Calculated maximum zone-centre phonon frequency without LO shift and formation energy across crystals that contain oxygen

For 18 crystals that contain oxygen, the table gives the maximum zone-centre phonon frequency without LO shift and formation energy that VASP yields at the PBE level.

| crystal | structure | max. phonon at Γ, no LO shift (cm⁻¹) | formation energy (eV/atom) |
|---|---|---|---|
| HfNbO4 | Cmmm | 731 | -2.9859 |
| ZrTiO4 | P-4m2 | 653 | -3.1242 |
| GeO2 | Fd-3m | 1054 | -1.4941 |
| TiRuO4 | P-42_1m | 704 | -1.9953 |
| BaCaZr2O6 | Cmmm | 737 | -3.2372 |
| K2ZrMoO6 | P4/mmm | 767 | -2.3641 |
| BaTaO3 | cubic perovskite | 527 | -2.8959 |
| CaHfAl2O6 | R32 | 762 | -3.0660 |
| Mg2SnO4 | Pbam | 661 | -2.2463 |
| Ba3CaNb2O9 | P-3m1 | 790 | -2.9726 |
| LuCrO3 | R-3c | 704 | -2.7711 |
| ZnBeO2 | P3m1 | 821 | -1.9325 |
| Ba2Ta2O7 | Fd-3m | 774 | -2.9195 |
| Ba2TaBiO6 | Pmm2 | 755 | -2.4694 |
| SiGeO4 | Pmn2_1 | 869 | -2.0871 |
| Sr2HfSnO6 | P4/m | 743 | -2.8105 |
| Li2O | antifluorite | 522 | -1.8668 |
| Mg2ScTaO6 | Pmm2 | 831 | -2.7024 |

- The maximum zone-centre phonon frequency without LO shift does not follow the formation energy in any clear way here.
- A formation energy of -2.8959 eV/atom for BaTaO3 and -2.9195 eV/atom for Ba2Ta2O7 puts the two close together, but the maximum zone-centre phonon frequency without LO shift sets them apart: 527 cm⁻¹ against 774 cm⁻¹.
- GeO2 shows the highest maximum zone-centre phonon frequency without LO shift in the table (1054 cm⁻¹), while Li2O shows the lowest (522 cm⁻¹).